Properties of films with (111) faces: surface energy and mean nearest-neighbour distance

This table collects calculated surface energy and mean nearest-neighbour distance for 10 films with (111) faces. All values come from PET-OMAD-S calculations carried out in UPET.

| crystal | crystal structure | film | surface energy (J/m²) | mean nearest-neighbour distance (Å) |
|---|---|---|---|---|
| Ta(111) | bcc | 4.7 Å | 3.02 | 2.596 |
| Ta3Cu(111) | Cu3Au type | 7.0 Å | 2.43 | 2.782 |
| Rh2P(111) | antifluorite | 12.7 Å | 1.93 | 2.360 |
| Pd(111) | fcc | 4.6 Å | 1.58 | 2.735 |
| Al2Pt(111) | antifluorite | 3.4 Å | 1.18 | 2.478 |
| Au(111) | fcc | 7.0 Å | 0.98 | 2.883 |
| LaIn3(111) | Cu3Au type | 5.4 Å | 0.69 | 3.241 |
| Ca2Si(111) | antifluorite | 16.6 Å | 0.49 | 3.061 |
| CdF2(111) | fluorite | 12.5 Å | 0.40 | 2.334 |
| Rb2WCl6(111) | Fm-3m | 17.0 Å | 0.08 | 2.601 |

Across the table, the surface energy does not follow the mean nearest-neighbour distance in any evident way.